Mean nearest-neighbour distance, density of states near the Fermi level and density: calculated values for crystals of space group Cmmm

For 9 crystals of space group Cmmm, the mean nearest-neighbour distance, density of states near the Fermi level and density were calculated with PBE in Quantum ESPRESSO. The results are listed in the table below.

```
crystal  mean nearest-neighbour distance (Å)  DOS within 0.2 eV of the Fermi level (states/eV per atom)  density (g/cm³)
Ta2S5                                  2.392                                                       0.54             5.01
Cu3Rh                                  2.599                                                       0.75             9.67
WBrN                                   2.211                                                       0.67             9.22
TaW5                                   2.750                                                       0.41            18.55
MgPdF4                                 2.058                                                       0.91             4.41
Ta2Se5                                 2.516                                                       0.60             6.25
Al3Ni                                  2.626                                                       0.41             4.07
TiAl3                                  2.748                                                       0.55             3.29
CaYAl8                                 2.717                                                       0.54             2.79
```

TaW5 has the largest mean nearest-neighbour distance in the table (2.750 Å). The smallest mean nearest-neighbour distance is found for MgPdF4 (2.058 Å). In most of the table, where the density of states near the Fermi level is higher, the mean nearest-neighbour distance is smaller. Compare Cu3Rh (density of states near the Fermi level 0.75 states/eV per atom, mean nearest-neighbour distance 2.599 Å) with Ta2S5 (density of states near the Fermi level 0.54 states/eV per atom, mean nearest-neighbour distance 2.392 Å). The density of states near the Fermi level is higher for Cu3Rh, but the mean nearest-neighbour distance is larger, contrary to the tendency.